**Computed electron affinity and ionisation energy of selected films that contain gallium**

This table covers 10 films that contain gallium. For each of them it gives the electron affinity and ionisation energy. The values come from PBE+D3 calculations run in SIESTA. The geometries come from a prior relaxation with PBE.

| crystal | crystal structure | film | electron affinity (eV) | ionisation energy (eV) |
|---|---|---|---|---|
| Ga2O3(100) | C2/m | 18.2 Å | 5.048 | 6.971 |
| AlGaO3(11-20) | R3c | 9.9 Å | 4.933 | 7.029 |
| GaIn2P3(100) | I-4m2 | 6.1 Å | 4.577 | 5.121 |
| GaAlP2(010) | Pmc2_1 | 20.2 Å | 3.955 | 5.329 |
| AlGa3Sb2As2(11-20) | P3m1 | 10.5 Å | 3.773 | 4.716 |
| AlGaInAs3(010) | Cm | 8.3 Å | 3.696 | 5.030 |
| GaN(10-10) | wurtzite | 5.6 Å | 3.695 | 5.609 |
| GaInAsP(11-20) | P3m1 | 4.1 Å | 3.462 | 5.390 |
| AlGa4P5(100) | I-4 | 8.7 Å | 3.283 | 4.498 |
| Na2LiGaAs2(110) | Cmce | 9.2 Å | 3.132 | 3.871 |

- The largest electron affinity in the table belongs to Ga2O3(100), with 5.048 eV. The smallest belongs to Na2LiGaAs2(110), with 3.132 eV.
- Crystals with a larger electron affinity mostly have a higher ionisation energy as well.
- GaIn2P3(100) does not fit this pattern when set beside GaN(10-10). Its electron affinity is larger, 4.577 eV against 3.695 eV. Its ionisation energy is lower, 5.121 eV against 5.609 eV.
- The mean electron affinity is 3.516 eV for the 4 crystals that contain arsenic. For the rest it is 4.248 eV.